# Crystals of four elements: maximum atomic spin moment and density of states near the Fermi level

Below are 6 crystals of four elements with their maximum atomic spin moment and density of states near the Fermi level. The values come from PBE calculations in CP2K. Before these calculations, the structures were relaxed with rVV10. The mean atomic mass column is obtained from the formula, not from the calculations.

| crystal | structure | max. spin moment of an atom (μB) | mean atomic mass (u) | DOS within 0.2 eV of the Fermi level (states/eV per atom) |
|---|---|---|---|---|
| Ti2MnSe2S4 | P3m1 | 3.38 | 48.5 | 0.19 |
| TaFePb2O6 | Pmm2 | 3.92 | 74.7 | 0.20 |
| Ti2VSe2S4 | P3m1 | 1.41 | 48.1 | 0.31 |
| ReWTe2Se2 | P3m1 | 0.77 | 130.5 | 0.49 |
| HfCuGe2O5 | P3m1 | 0.00 | 51.9 | 0.25 |
| Ti2CrSe2S4 | P3m1 | 0.00 | 48.2 | 0.70 |

The density of states near the Fermi level tends to fall as the maximum atomic spin moment rises. The tendency does not hold for ReWTe2Se2 and HfCuGe2O5. Although ReWTe2Se2 has the larger maximum atomic spin moment of the two (0.77 μB, 0.00 μB), its density of states near the Fermi level of 0.49 states/eV per atom is higher than the 0.25 states/eV per atom of HfCuGe2O5.